Each row is one of 10 crystals of three elements. The columns give the Debye temperature and mean nearest-neighbour distance. These are calculated values, obtained with LDA in the unnamed code.

| crystal | structure | elastic Debye temperature (K) | mean nearest-neighbour distance (Å) |
|---|---|---|---|
| Ba4ICl7 | Pm | 201.2 | 3.070 |
| Sr4ICl7 | Pm | 233.5 | 2.923 |
| Y2Te2Se | P-6m2 | 172.8 | 2.883 |
| Pb4ICl7 | Pm | 162.7 | 2.875 |
| CoNiPt4 | P4/nmm | 332.7 | 2.572 |
| Mn3ZnS4 | Pm-3m | 426.1 | 2.435 |
| NiRuSi2 | P2_1 | 548.2 | 2.348 |
| Pd2As3P | P1 | 335.0 | 2.335 |
| Ga2BP3 | Cc | 560.2 | 2.084 |
| Rb3TaO8 | I-42m | 253.7 | 1.827 |

The Debye temperature is highest for Ga2BP3 and lowest for Pb4ICl7. The values are 560.2 K and 162.7 K. Crystals with a higher Debye temperature mostly have a smaller mean nearest-neighbour distance. There are exceptions. Compare Mn3ZnS4 and Rb3TaO8. Mn3ZnS4 has the higher Debye temperature, 426.1 K against 253.7 K. But its mean nearest-neighbour distance is larger, 2.435 Å against 1.827 Å. For the 3 crystals that contain chlorine, the Debye temperature averages 199.1 K. For the remaining crystals it averages 375.5 K.